Computed volumes per atom for crystals of space group I4/mmm that contain arsenic

Calculations with LDA in VASP were carried out for 6 crystals of space group I4/mmm that contain arsenic. The resulting volumes per atom are summarized in the table. The column of mean atomic masses is given by the formula of each crystal rather than by the calculations.

```json
[
  {"crystal": "BaAg2As2", "mean atomic mass (u)": 100.6, "volume per atom (Å³)": 21.99},
  {"crystal": "SrPd2As2", "mean atomic mass (u)": 90.1, "volume per atom (Å³)": 18.90},
  {"crystal": "BaZn2As2", "mean atomic mass (u)": 83.6, "volume per atom (Å³)": 21.67},
  {"crystal": "CaPd2As2", "mean atomic mass (u)": 80.6, "volume per atom (Å³)": 18.07},
  {"crystal": "SrCu2As2", "mean atomic mass (u)": 72.9, "volume per atom (Å³)": 17.93},
  {"crystal": "BAs", "mean atomic mass (u)": 42.9, "volume per atom (Å³)": 16.12}
]
```

The volume per atom is largest for BaAg2As2 (21.99 Å³) and smallest for BAs (16.12 Å³). In most cases, the volume per atom is larger where the mean atomic mass is higher. Counter to the trend, SrPd2As2 shows a volume per atom of 18.90 Å³, which is smaller than the 21.67 Å³ found for BaZn2As2, even though SrPd2As2 has the higher mean atomic mass (90.1 u against 83.6 u). As is common for LDA, the calculated volumes are expected to be slightly too small and the densities slightly too large.